## Table of volume per atom and density for crystals that contain zirconium

We calculate the volume per atom and density of 11 crystals that contain zirconium. We use PBEsol and run the calculations in VASP. The table below shows the results. Mean atomic mass is a property of the formula. It is not an output of the calculations.

```json
[
  {"crystal": "ZrCdH3 (Cmcm)", "mean atomic mass (u)": 41, "volume per atom (Å³)": 11.05, "density (g/cm³)": 6.21},
  {"crystal": "SrCaZrSnO6 (F-43m)", "mean atomic mass (u)": 43, "volume per atom (Å³)": 13.57, "density (g/cm³)": 5.31},
  {"crystal": "Sr2ZrNbO6 (P4/mmm)", "mean atomic mass (u)": 46, "volume per atom (Å³)": 13.55, "density (g/cm³)": 5.58},
  {"crystal": "BaCaZr2O6 (Pm)", "mean atomic mass (u)": 46, "volume per atom (Å³)": 14.41, "density (g/cm³)": 5.25},
  {"crystal": "Sr2ZrSnO6 (P4/mcc)", "mean atomic mass (u)": 48, "volume per atom (Å³)": 13.51, "density (g/cm³)": 5.91},
  {"crystal": "Zr2TiNb2N5 (R-3m)", "mean atomic mass (u)": 49, "volume per atom (Å³)": 10.76, "density (g/cm³)": 7.50},
  {"crystal": "Ce2ZrO6 (P-3m1)", "mean atomic mass (u)": 52, "volume per atom (Å³)": 12.34, "density (g/cm³)": 6.99},
  {"crystal": "ZrTiCo2P2 (P-4m2)", "mean atomic mass (u)": 53, "volume per atom (Å³)": 14.03, "density (g/cm³)": 6.29},
  {"crystal": "Zr2Hf3C5 (R-3m)", "mean atomic mass (u)": 78, "volume per atom (Å³)": 12.42, "density (g/cm³)": 10.40},
  {"crystal": "ZrPtGe (P4_2/mmc)", "mean atomic mass (u)": 120, "volume per atom (Å³)": 19.80, "density (g/cm³)": 10.04},
  {"crystal": "ZrTa8Nb (P-1)", "mean atomic mass (u)": 163, "volume per atom (Å³)": 18.03, "density (g/cm³)": 15.03}
]
```

At the top of the density scale stands ZrTa8Nb, with 15.03 g/cm³. At the bottom stands BaCaZr2O6, with 5.25 g/cm³. As a rule, a higher density comes with a higher mean atomic mass. The rule is a tendency, not a law. An exception is ZrCdH3 against BaCaZr2O6: ZrCdH3 has the higher density of the two (6.21 g/cm³ against 5.25 g/cm³), yet its mean atomic mass of 41 u is lower than that of BaCaZr2O6 (46 u). Compare the volumes per atom: 14.41 Å³ for BaCaZr2O6 and 11.05 Å³ for ZrCdH3. The extra room in BaCaZr2O6 more than offsets its heavier atoms. That is why BaCaZr2O6 is the less dense crystal. The mean density is 5.81 g/cm³ for the 5 crystals that contain oxygen and 9.24 g/cm³ for all others.